Calculated electron affinity, ionisation energy and band gap for films with (10-10) faces

This table covers 14 films with (10-10) faces. For each, the electron affinity, ionisation energy and band gap were computed with HSE06@PBE. GPAW 26.7.0 was used. For the structures, an earlier relaxation with PBEsol was used.

| crystal | crystal structure | film | electron affinity (eV) | ionisation energy (eV) | band gap (eV) |
|---|---|---|---|---|---|
| MgO(10-10) | P6_3/mmc | 12.1 Å | 1.88 | 6.543 | 4.7 |
| AlInO3(10-10) | P6_3/mmc | 5.6 Å | 4.11 | 7.289 | 3.2 |
| MgSe(10-10) | wurtzite | 7.3 Å | 3.25 | 6.947 | 3.7 |
| HgTe(10-10) | P3_121 | 14.3 Å | 4.36 | 5.182 | 0.8 |
| PbSnS2(10-10) | R-3m | 4.8 Å | 3.78 | 5.204 | 1.4 |
| BaSr2O3(10-10) | P-3m1 | 9.6 Å | 1.98 | 3.794 | 1.8 |
| SiGe(10-10) | wurtzite | 10.2 Å, H-capped | 3.30 | 4.768 | 1.5 |
| AlN(10-10) | wurtzite | 16.2 Å | 2.58 | 6.586 | 4.0 |
| KTlCl2(10-10) | P-3m1 | 11.2 Å | 2.17 | 6.766 | 4.6 |
| Ga3Sb2P(10-10) | – | 11 Å, P at the surface | 4.25 | 5.167 | 0.9 |
| CdTe(10-10) | – | 12 Å, Te at the surface | 3.71 | 5.668 | 2.0 |
| Pb6SeS5(10-10) | P-3m1 | 7.3 Å | 3.99 | 5.486 | 1.5 |
| BP(10-10) | wurtzite | 13.8 Å | 4.10 | 5.308 | 1.2 |
| SrCa2F6(10-10) | P-3m1 | 13.6 Å | 1.18 | 8.883 | 7.7 |

When the crystals are compared, a larger electron affinity is usually matched by a smaller band gap. One exception is AlInO3(10-10) compared with SiGe(10-10): AlInO3(10-10) has the larger electron affinity of the two (4.11 eV against 3.30 eV), yet its band gap is larger (3.2 eV against 1.5 eV). The tendency is likewise broken by MgSe(10-10) and BaSr2O3(10-10). For MgSe(10-10), an electron affinity of 3.25 eV is obtained. For BaSr2O3(10-10), 1.98 eV is obtained. So MgSe(10-10) has the larger electron affinity. Its band gap of 3.7 eV is still larger than that of BaSr2O3(10-10) (1.8 eV). At the top of the range in electron affinity stands HgTe(10-10), with 4.36 eV. At the bottom stands SrCa2F6(10-10), with 1.18 eV.